# Density and lattice parameter a across crystals of space group Pmn2_1 that contain tellurium

Below are 6 crystals of space group Pmn2_1 that contain tellurium with their density and lattice parameter a, calculated with PBE+D3(BJ) using GPAW 26.7.0. The mean atomic mass is set by the formula alone, not by the calculations.

| crystal | density (g/cm³) | a (Å) | mean atomic mass (u) |
|---|---|---|---|
| HgCdTe2 | 6.8 | 4.605 | 142.1 |
| NbSbTe4 | 7.4 | 3.655 | 120.8 |
| VBiTe4 | 7.5 | 3.735 | 128.4 |
| NbBiTe4 | 7.5 | 3.794 | 135.4 |
| TaBiTe4 | 8.2 | 3.863 | 150.1 |
| HfMoTe4 | 8.5 | 3.487 | 130.8 |

HgCdTe2 has the largest lattice parameter a in the table, at 4.605 Å. HfMoTe4 has the smallest lattice parameter a, at 3.487 Å. There is a clear tendency here. Where the mean atomic mass is higher, the lattice parameter a is usually larger too.

TaBiTe4 and HgCdTe2 run the other way. The mean atomic mass of TaBiTe4, at 150.1 u, is higher than the 142.1 u of HgCdTe2, yet the lattice parameter a of TaBiTe4 is smaller, at 3.863 Å against 4.605 Å. Along VBiTe4 3.735 Å, NbBiTe4 3.794 Å, TaBiTe4 3.863 Å, where only one element changes down its group, the lattice parameter a climbs step by step.